## Table of band gaps for crystals that contain nitrogen

7 crystals that contain nitrogen. Columns: band gaps. Values calculated with BLYP, run in VASP. Before the runs, all structures had been relaxed with PBE. The mean atomic mass needs no calculation and is given from the formula.

```
crystal,mean atomic mass (u),band gap (eV)
Zr2TiN3 (P-3m1),45.4,0.000
ZrNb5N6 (Cmmm),53.3,0.000
Si3N4 (P6_3/m),20.0,4.435
Sn3N4 (P31c),58.9,0.165
Si3N4 (P31c),20.0,4.873
Zr2TiN3 (C2/m),45.4,0.000
Ge3N4 (P31c),39.1,2.021
```

- In most rows a larger band gap goes with a lower mean atomic mass.
- Exception: Sn3N4 has the larger band gap (0.165 eV vs 0.000 eV for Zr2TiN3 (P-3m1)), but its mean atomic mass is higher (58.9 u vs 45.4 u).
- Group series Si3N4 (P31c) 4.873 eV, Ge3N4 2.021 eV, Sn3N4 0.165 eV: band gap goes down at each step.
- Mean band gap: 0.000 eV for the 3 crystals that contain zirconium, 2.873 eV for the others.